## Calculated elastic constant C44 and Poisson's ratio of crystals that contain vanadium

This table gives the elastic constant C44 and Poisson's ratio of 8 crystals that contain vanadium, as obtained from PET-OMat-S calculations carried out in UPET 0.3.1.

```
crystal	structure	C44 (GPa)	Poisson's ratio
VWN2	P3m1	231.54	0.2284
VFeNi3Pt3	P-4m2	112.21	0.3135
VNiSi	P-62m	134.62	0.2775
VCoSi	half-Heusler	97.23	0.2843
VZn2Au	P4/mmm	55.22	0.3550
Nb4V2C3N3	P3m1	107.33	0.3179
V4MoAs4C	P3m1	141.94	0.2498
NbV2W	Heusler	14.12	0.4421
```

The elastic constant C44 is highest for VWN2 (231.54 GPa) and lowest for NbV2W (14.12 GPa). Looking down the table, one sees that the elastic constant C44 mostly runs opposite to the Poisson's ratio: crystals with a higher Poisson's ratio usually have a lower elastic constant C44. A comparison of VFeNi3Pt3 with VCoSi runs against this tendency: VFeNi3Pt3 has a higher Poisson's ratio (0.3135 against 0.2843), and yet its elastic constant C44, 112.21 GPa, is higher than the 97.23 GPa of VCoSi.